### Crystals of space group Cmc2_1: band gaps

The band gaps given here for 8 crystals of space group Cmc2_1 are computed values. They come from PBEsol calculations carried out with SIESTA. All calculations start from structures that PBE had already relaxed. The mean atomic mass is derived from the formula of each crystal. It is not an output of the calculations.

| crystal | band gap (eV) | mean atomic mass (u) |
|---|---|---|
| CdPb2As2 | 0.4 | 135 |
| WP2 | 0.0 | 82 |
| Ag2GeS3 | 0.4 | 64 |
| LaTaO4 | 3.3 | 64 |
| ScTaO4 | 3.3 | 48 |
| TaAlO4 | 3.3 | 45 |
| Ge2N2O | 2.4 | 38 |
| Si2N2O | 4.9 | 20 |

The band gap generally decreases with increasing mean atomic mass. This holds for most, though not necessarily all, of the crystals. The trend does not hold for LaTaO4 and Ge2N2O. LaTaO4 has a higher mean atomic mass than Ge2N2O (64 u and 38 u). Its band gap of 3.3 eV is still larger than the 2.4 eV of Ge2N2O. Of the crystals listed, 5 contain oxygen. These have a mean band gap of 3.4 eV, compared with 0.3 eV for the remainder. A known tendency of PBEsol is to give band gaps that are smaller than measured values.